Calculated band gap, electron affinity and ionisation energy of films that contain barium

We calculated the band gap, electron affinity and ionisation energy of 10 films that contain barium with HSE06. The calculations used the unnamed code. The table gives the results. Before these calculations, all structures had been relaxed with PBEsol.

```
crystal           crystal structure                     film  band gap (eV)  electron affinity (eV)  ionisation energy (eV)
Ba3Sc2O6(101)                I4/mmm                   12.1 Å            4.0                   1.078                    5.03
Ba2Cu2O3(100)                     –  13 Å, Ba at the surface            3.3                   1.204                    4.47
BaSrCu2O3(100)                    –  13 Å, Sr at the surface            3.2                   1.713                    4.88
BaCaCu2O3(100)                    –  13 Å, Ca at the surface            3.0                   1.988                    5.04
BaSrBiCl(110)                P4/mmm                    9.9 Å            0.9                   2.544                    3.46
Ba2CuP2O8(001)                    –   13 Å, O at the surface            3.7                   3.042                    6.71
BaTiS4(110)                    C2/c                   12.7 Å            2.3                   3.068                    5.37
BaCu2PbO3(100)                    –  13 Å, Pb at the surface            2.0                   3.142                    5.12
Ba2CuP2S2O6(001)                  –   13 Å, S at the surface            1.3                   5.805                    7.15
BaNiF6(11-20)                     –   11 Å, F at the surface            3.7                   6.850                   10.54
```

A trend links the two properties. When the electron affinity is larger, the ionisation energy is usually higher as well. An exception is BaSrBiCl(110). Its electron affinity of 2.544 eV is larger than the 1.078 eV of Ba3Sc2O6(101). Its ionisation energy of 3.46 eV is lower than the 5.03 eV of Ba3Sc2O6(101). BaCu2PbO3(100) and Ba2CuP2O8(001) also break the trend. BaCu2PbO3(100) has the larger electron affinity (3.142 eV vs. 3.042 eV), yet its ionisation energy is lower than that of Ba2CuP2O8(001) (5.12 eV vs. 6.71 eV). The electron affinity is largest for BaNiF6(11-20), at 6.850 eV, and smallest for Ba3Sc2O6(101), at 1.078 eV.